Crystals of space group Fm-3m: calculated density and effective electron mass

Here we present density and effective electron mass for 14 crystals of space group Fm-3m, all calculated with r2SCAN in VASP 6.6.1.

```
crystal     density (g/cm³)  electron mass (mₑ)
Na2AgSbBr6            3.682               0.277
K2GeBr6               3.718               0.332
Na2TeBr6              3.611               0.369
Sr2YSbO6              5.575               0.379
Na2YAgBr6             3.501               0.394
Cs3YBr6               3.438               0.409
Cs2InAgF6             5.385               0.445
Ag2SnBr6              5.019               0.479
Ba2SrSO6              5.933               0.509
K3SbCl6               2.190               0.689
La2ScInO6             6.440               0.784
ZnWPb2O6              9.817               1.411
Cs2NaYCl6             3.179               1.449
K2MnF6                3.091               2.587
```

Here the effective electron mass and the density appear largely unrelated.